### Calculated bulk moduli of crystals that contain molybdenum

We calculated the bulk moduli for 8 crystals that contain molybdenum with r2SCAN in the unnamed code. The results are given in the table. Only the mean atomic mass was independent of the calculations, being fixed by the formula of each crystal.

<table>
<tr><th>crystal</th><th>structure</th><th>bulk modulus (GPa)</th><th>mean atomic mass (u)</th></tr>
<tr><td>Mo2N</td><td>R-3m</td><td>325</td><td>69</td></tr>
<tr><td>MoTc3</td><td>Pm-3m</td><td>302</td><td>97</td></tr>
<tr><td>MoPt2</td><td>Immm</td><td>294</td><td>162</td></tr>
<tr><td>Mo2C</td><td>P-3m1</td><td>283</td><td>68</td></tr>
<tr><td>Mo3Ir</td><td>Pm-3n</td><td>298</td><td>120</td></tr>
<tr><td>MoPt</td><td>P-6m2</td><td>286</td><td>146</td></tr>
<tr><td>MoP</td><td>P-6m2</td><td>226</td><td>63</td></tr>
<tr><td>MoPt</td><td>Pmma</td><td>295</td><td>146</td></tr>
</table>

Reading down the column, we found the highest bulk modulus for Mo2N (325 GPa) and the lowest bulk modulus for MoP (226 GPa). The bulk modulus did not follow the mean atomic mass in any clear way here.